The table lists the work function, surface energy and mean nearest-neighbour distance of 14 films with (010) faces, as calculated with PBEsol in the unnamed plane-wave code.

```
crystal        crystal structure    film  work function (eV)  surface energy (J/m²)  mean nearest-neighbour distance (Å)
Co2NF(010)                  C2/m   5.7 Å               5.442                   0.37                               1.8283
AlBP2(010)                    Cm   5.0 Å               5.030                   1.08                               2.0323
AgAu2Pt3(010)               Amm2   6.9 Å               5.003                   1.74                               2.6531
FeCo(010)                   Imma   7.9 Å               4.946                   2.73                               2.3770
WMo2(010)                   C2/m   6.6 Å               4.842                   3.38                               2.6519
PdSe2(010)                  Pa-3  12.0 Å               4.830                   0.36                               2.4601
Ni4SiGe(010)              Pmn2_1   5.0 Å               4.754                   2.09                               2.2840
TiPtSi(010)                 Pnma   5.7 Å               4.677                   2.53                               2.4395
NiPdGe2(010)              Pmc2_1  12.0 Å               4.369                   1.70                               2.3964
TaWSi4(010)                 Cmmm  12.0 Å               4.322                   2.49                               2.5593
Ti2CN(010)                  C2/m   4.5 Å               3.796                   3.64                               2.0638
AuSn4(010)                  Ccce   5.9 Å               3.775                   0.41                               2.8236
HfTi3N4(010)                C2/m   6.1 Å               3.303                   3.03                               2.0126
ZrHfTiN3(010)               Imm2   8.9 Å               2.407                   1.60                               2.1256
```

The surface energy ranges from 0.36 J/m² for PdSe2(010) to 3.64 J/m² for Ti2CN(010). No consistent connection is found here between work function and surface energy. PdSe2(010) and Ni4SiGe(010) are nearly alike in work function (4.830 eV and 4.754 eV) yet differ clearly in surface energy (0.36 J/m² and 2.09 J/m²). A mean surface energy of 2.70 J/m² is found for the 4 crystals that contain titanium. The others average 1.64 J/m².